Computed maximum atomic spin moment and maximum gap near the Fermi level for point defects in crystals that contain oxygen

For 9 point defects in crystals that contain oxygen, the maximum atomic spin moment and maximum gap near the Fermi level given below were calculated at the r2SCANh level using VASP. The structures used here are those obtained from an earlier relaxation with PBE.

| crystal | crystal structure | defect | max. spin moment of an atom (μB) | max. gap near the Fermi level (eV) |
|---|---|---|---|---|
| CeO2 | fluorite | 25% N | 0.58 | 0.560 |
| ZnCdSnO4 | Pmc2_1 | 6.25% N | 0.63 | 0.886 |
| ZrTiPb2O6 | Pmm2 | 8.33% N | 0.52 | 1.476 |
| TiSiO4 | C2 | 12.5% F | 0.49 | 4.091 |
| LaScNb2O8 | I-4 | Cu interstitial, cell of 25 atoms | 0.58 | 1.860 |
| NaLaSeO | R3m | As-doped, cell of 52 atoms | 0.34 | 1.520 |
| Ba2ScTaO6 | Amm2 | 16.7% P | 0.36 | 0.561 |
| CdAl2O4 | spinel | Al vacancy, cell of 27 atoms | 0.41 | 2.360 |
| MgZnO2 | R-3m | Cu-doped, −1.6% biaxial strain in the (0001) plane, cell of 28 atoms | 0.61 | 1.774 |

In terms of maximum gap near the Fermi level, TiSiO4 with 12.5% F (4.091 eV) and CeO2 with 25% N (0.560 eV) mark the two ends of the range. For these crystals, maximum atomic spin moment and maximum gap near the Fermi level vary largely independently of one another.